## A computational survey of distance to the site's neighbours and change in volume per atom in point defects in crystals that contain arsenic

We report the distance to the site's neighbours and change in volume per atom of 12 point defects in crystals that contain arsenic, calculated at the PET-MAD-S 1.6 level with UPET.

```json
[
  {"crystal": "Mg3AsP", "crystal structure": "Pmm2", "defect": "Ag-doped, cell of 30 atoms", "mean distance to neighbours (Å)": 2.66, "change in volume (%)": -0.87},
  {"crystal": "BaZn2As2", "crystal structure": "I4/mmm", "defect": "P-doped, cell of 25 atoms", "mean distance to neighbours (Å)": 2.47, "change in volume (%)": -0.78},
  {"crystal": "Al2Ga3As2P3", "crystal structure": "Cm", "defect": "S-doped, cell of 30 atoms", "mean distance to neighbours (Å)": 2.45, "change in volume (%)": -0.73},
  {"crystal": "GaAlAs2", "crystal structure": "Cm", "defect": "25% Si", "mean distance to neighbours (Å)": 2.42, "change in volume (%)": -0.62},
  {"crystal": "Al4GaSb4As", "crystal structure": "Cm", "defect": "Zn-doped, cell of 30 atoms", "mean distance to neighbours (Å)": 2.58, "change in volume (%)": -0.22},
  {"crystal": "Sr3Ge2As4", "crystal structure": "P2_1/c", "defect": "Se-doped, cell of 36 atoms", "mean distance to neighbours (Å)": 2.55, "change in volume (%)": 0.16},
  {"crystal": "ZnBeSi2As4", "crystal structure": "I-4", "defect": "Ga-doped, cell of 32 atoms", "mean distance to neighbours (Å)": 2.45, "change in volume (%)": 0.22},
  {"crystal": "ScIrAs", "crystal structure": "P-62m", "defect": "11.1% S", "mean distance to neighbours (Å)": 2.67, "change in volume (%)": 0.39},
  {"crystal": "Al3AsP2", "crystal structure": "P3m1", "defect": "Sb-doped, cell of 48 atoms", "mean distance to neighbours (Å)": 2.56, "change in volume (%)": 1.58},
  {"crystal": "AlAs", "crystal structure": "wurtzite", "defect": "Sn-doped, cell of 36 atoms", "mean distance to neighbours (Å)": 2.59, "change in volume (%)": 1.62},
  {"crystal": "GaCoCuAs", "crystal structure": "Pmn2_1", "defect": "Sn-doped, cell of 32 atoms", "mean distance to neighbours (Å)": 2.69, "change in volume (%)": 1.75},
  {"crystal": "AlBAsN", "crystal structure": "Cm", "defect": "25% Sn, −1.5% biaxial strain in the (10-10) plane", "mean distance to neighbours (Å)": 2.20, "change in volume (%)": 1.93}
]
```

Comparison of the distance to the site's neighbours with the change in volume per atom reveals no consistent trend across these crystals.